Listed here are the ionisation energy, electron affinity and band gap of 8 films that contain silver, as obtained from HSE06 calculations run in VASP. Before these calculations, all structures were relaxed with PBEsol.

| crystal | crystal structure | film | ionisation energy (eV) | electron affinity (eV) | band gap (eV) |
|---|---|---|---|---|---|
| AgIO4(100) | I-42m | 7.8 Å | 7.43 | 5.937 | 1.49 |
| CuAgS(010) | Cmcm | 13.5 Å | 5.48 | 4.349 | 1.14 |
| Ag2O(111) | Pn-3m | 5.4 Å | 5.95 | 4.297 | 1.66 |
| ZrInAgTe3(010) | P2_1/m | 8.2 Å | 5.25 | 4.127 | 1.13 |
| Ag2Te(001) | P2_1/c | 11.4 Å | 4.41 | 4.044 | 0.36 |
| AgCl(110) | – | 10 Å, Ag at the surface | 6.41 | 4.015 | 2.39 |
| AgBiO2(010) | C2/m | 3.5 Å | 5.60 | 2.547 | 3.06 |
| Li2AgCl3(010) | Immm | 10.5 Å | 6.84 | 2.204 | 4.63 |

The largest band gap in the table belongs to Li2AgCl3(010), at 4.63 eV. The smallest belongs to Ag2Te(001), at 0.36 eV. If one sorts the crystals by band gap, the ionisation energy mostly increases along with it: a larger band gap tends to come with a higher ionisation energy. One exception is AgBiO2(010). Its band gap is larger than that of AgIO4(100) (3.06 eV against 1.49 eV), and still its ionisation energy, at 5.60 eV, is lower than that of AgIO4(100), at 7.43 eV.